## Computed layer spacing, net spin moment per atom and mean nearest-neighbour distance for sheets that contain sulfur

Each row of the table is one of 7 sheets that contain sulfur, and the columns give the layer spacing, net spin moment per atom and mean nearest-neighbour distance. These values were obtained by calculation with PBE+D3(BJ) in GPAW.

```
crystal                      form  layer spacing (Å)  net moment per atom (μB)  mean nearest-neighbour distance (Å)
Hf2VSe2S4                2 layers              5.835                       0.1                               2.4847
ZrVSe2S2                 2 layers              5.808                       0.2                               2.4613
VAlSe2S2                 2 layers              5.831                       0.1                               2.3797
VS2            parallel, S over S              6.218                       0.3                               2.3388
Ga2NiS4                  2 layers             11.992                       0.3                               2.2872
Cr2SeS2    turned 180°, S over Cr              9.559                       0.9                               2.2479
V2AsPS6                  2 layers              6.097                       0.4                               2.2342
```

A crystal with a larger mean nearest-neighbour distance will, more often than not, have a smaller net spin moment per atom. ZrVSe2S2 and VAlSe2S2 run against this tendency. ZrVSe2S2 has the larger mean nearest-neighbour distance of the two (2.4613 Å and 2.3797 Å), while its net spin moment per atom is larger (0.2 μB and 0.1 μB).